Point defects in crystals that contain silicon: distance to the site's neighbours and change in volume per atom

The table lists distance to the site's neighbours and change in volume per atom for 11 point defects in crystals that contain silicon. All values were calculated with WC in SIESTA 5.4.2.

| crystal | crystal structure | defect | mean distance to neighbours (Å) | change in volume (%) |
|---|---|---|---|---|
| SiO2 | C2 | Al-doped, cell of 24 atoms | 1.76 | 0.89 |
| Si3N4 | P6_3/m | 12.5% C | 1.81 | 2.84 |
| SiC | P6_3mc | 25% B | 1.92 | -5.04 |
| MoSi2C3 | P3m1 | 12.5% Sb | 2.10 | 3.39 |
| HfTi2SiO8 | Pm | 6.25% F | 2.18 | 1.40 |
| Si2GeC | Pmm2 | 12.5% P | 2.32 | -0.65 |
| V3Si | Pm-3n | 25% As | 2.64 | 0.57 |
| PdPt3Si2Ge2 | Pm | 12.5% Ga | 2.66 | -0.28 |
| TiNi2PdSi4 | Pm | 25% Al | 2.66 | 1.36 |
| La3Si2N3O4 | Immm | 25% F | 2.67 | 4.16 |
| HfTaSi | Amm2 | 25% Y | 2.93 | 2.73 |

At 2.93 Å, the distance to the site's neighbours of HfTaSi with 25% Y is the largest in the table. The smallest is that of Al-doped SiO2, at 1.76 Å. No consistent trend links the change in volume per atom to the distance to the site's neighbours across these crystals.